Table of gap between filled and empty levels and maximum atomic spin moment for point defects in crystals that contain silicon

All values in the table come from PBEsol calculations in Quantum ESPRESSO, and they cover the gap between filled and empty levels and maximum atomic spin moment of 12 point defects in crystals that contain silicon.

| crystal | crystal structure | defect | gap between filled and empty levels (eV) | max. spin moment of an atom (μB) |
|---|---|---|---|---|
| SiGeN2O | Cc | 25% Ga | 0.00 | 0.178 |
| TiSiGe2N4O2 | P1 | 25% C | 0.78 | 0.386 |
| MgSiO3 | C2/m | Mg vacancy, cell of 29 atoms | 0.00 | 0.489 |
| ZnSiO3 | R3m | 16.7% N | 0.00 | 0.476 |
| TiSiN2O | Cc | 25% Cl | 0.21 | 0.316 |
| Si3Ge3N8 | R3 | Si vacancy, cell of 27 atoms | 0.00 | 0.461 |
| Ge2SiN4 | I-42d | B-doped, cell of 28 atoms | 0.00 | 0.072 |
| Zr3SiO8 | P-43m | V-doped, cell of 48 atoms | 0.00 | 0.730 |
| TiSi6C7 | R3m | 4.76% B | 0.27 | 0.215 |
| Y2Si2O7 | C2/m | In-doped, cell of 33 atoms | 0.05 | 0.288 |
| Si4GeSnN8 | P1 | B-doped, cell of 28 atoms | 0.00 | 0.087 |
| SiSnC2 | P-4m2 | Si vacancy, cell of 31 atoms | 0.00 | 0.225 |

No clear link shows up between the gap between filled and empty levels and the maximum atomic spin moment in this set. A mean maximum atomic spin moment of 0.409 μB holds for the 7 crystals that contain oxygen, compared with 0.212 μB for the others. Looking at maximum atomic spin moment, V-doped Zr3SiO8 comes out highest at 0.730 μB and B-doped Ge2SiN4 lowest at 0.072 μB.